Computed density, formation energy and volume per atom across crystals of space group I4/mmm

We report here the density, formation energy and volume per atom of 8 crystals of space group I4/mmm. Each value comes from a PBEsol calculation run in GPAW 26.7.0.

```
crystal    density (g/cm³)  formation energy (eV/atom)  volume per atom (Å³)
K2Na2HCl3             1.92                       −1.44                 25.04
Be12Co                2.65                       −0.03                  8.06
Al6CoNi2              4.19                       −0.38                 14.90
Ca2Bi                 4.98                       −0.81                 32.12
CaRh2Si2              6.10                       −0.99                 16.45
BaRh2Ge2              7.87                       −0.76                 20.61
YRh2Ge2               8.52                       −0.94                 17.15
NiCu2Ag               9.79                        0.12                 12.45
```

- When the crystals are compared pairwise, the one with the higher formation energy mostly has the smaller volume per atom.
- Not every pair follows the rule. For Ca2Bi the formation energy is −0.81 eV/atom and for CaRh2Si2 it is −0.99 eV/atom, yet the volume per atom of Ca2Bi (32.12 Å³) is larger than that of CaRh2Si2 (16.45 Å³).
- Among these crystals, Ca2Bi has the largest volume per atom (32.12 Å³), while Be12Co has the smallest (8.06 Å³).